### Screening of crystals that contain gallium by band gaps

This table brings together the band gaps of 13 crystals that contain gallium. The numbers come from calculations with r2SCAN in the unnamed code. We took structures that had already been relaxed with LDA. Mean atomic masses are included for reference. They come from the formulas, not from the calculations.

```json
[
  {"crystal": "ScAlGa2O6 (Cm)", "mean atomic mass (u)": 30.7, "band gap (eV)": 4.227},
  {"crystal": "Ga2O3 (C2/m)", "mean atomic mass (u)": 37.5, "band gap (eV)": 3.267},
  {"crystal": "Ga2BP3 (Cc)", "mean atomic mass (u)": 40.5, "band gap (eV)": 1.298},
  {"crystal": "Y2ScGaN4 (R-3m)", "mean atomic mass (u)": 43.6, "band gap (eV)": 0.927},
  {"crystal": "Ga5AsP2N2 (R3m)", "mean atomic mass (u)": 51.3, "band gap (eV)": 0.000},
  {"crystal": "Ga2In2P3F3 (R3)", "mean atomic mass (u)": 51.9, "band gap (eV)": 0.000},
  {"crystal": "Ga2AsP (R3m)", "mean atomic mass (u)": 61.3, "band gap (eV)": 1.552},
  {"crystal": "Ga2In2As3F3 (R3)", "mean atomic mass (u)": 65.1, "band gap (eV)": 0.000},
  {"crystal": "Ga2In3As2P3 (Imm2)", "mean atomic mass (u)": 72.7, "band gap (eV)": 1.020},
  {"crystal": "Ga2In2Sb3F3 (R3)", "mean atomic mass (u)": 79.1, "band gap (eV)": 0.000},
  {"crystal": "GaAlSb2 (R3m)", "mean atomic mass (u)": 85.1, "band gap (eV)": 0.835},
  {"crystal": "Ga2In2Bi3F3 (R3)", "mean atomic mass (u)": 105.3, "band gap (eV)": 0.000},
  {"crystal": "GaIn3Te4 (I-42m)", "mean atomic mass (u)": 115.6, "band gap (eV)": 0.000}
]
```

Splitting the table helps here: crystals that contain indium (6 of them) average 0.170 eV in band gap, the remaining ones 1.729 eV. Crystals with a higher mean atomic mass mostly have a smaller band gap, though the trend is not strict. An exception to this trend shows up with Ga2In3As2P3 and Ga5AsP2N2. Although Ga2In3As2P3 has the higher mean atomic mass of the two (72.7 u against 51.3 u), its band gap is larger, at 1.020 eV against 0.000 eV.